Distance to the site's neighbours and change in volume per atom for nitrogen-doped crystals that contain oxygen

This table gives the distance to the site's neighbours and change in volume per atom of 10 nitrogen-doped crystals that contain oxygen. The values come from PET-OMat-S calculations run in UPET.

| crystal | crystal structure | defect | mean distance to neighbours (Å) | change in volume (%) |
|---|---|---|---|---|
| CoSO4 | Cmcm | N-doped, cell of 36 atoms | 1.5591 | 0.1 |
| LaPO4 | I4_1/amd | N-doped, cell of 36 atoms | 1.6212 | 0.6 |
| SiO2 | P3_221 | N-doped, cell of 27 atoms | 1.6965 | 0.3 |
| ZrSiO4 | I4_1/amd | N-doped, cell of 36 atoms | 1.7120 | 0.6 |
| Cu2O | Pn-3m | N-doped, cell of 24 atoms | 1.8132 | -0.5 |
| AlAuO2 | R-3m | N-doped, cell of 28 atoms | 1.9437 | -0.2 |
| PbTiO3 | P4mm | N-doped, cell of 30 atoms | 1.9714 | 2.0 |
| Zn3CdO4 | P3m1 | N-doped, cell of 48 atoms | 1.9728 | 0.1 |
| MgZn2O3 | Cm | N-doped, cell of 36 atoms | 1.9739 | 0.2 |
| LiTiO2 | R-3m | N-doped, cell of 28 atoms | 2.0659 | 0.8 |

The largest distance to the site's neighbours in the table belongs to N-doped LiTiO2, at 2.0659 Å. The smallest belongs to N-doped CoSO4, at 1.5591 Å. In this table, the distance to the site's neighbours does not follow the change in volume per atom in any clear way.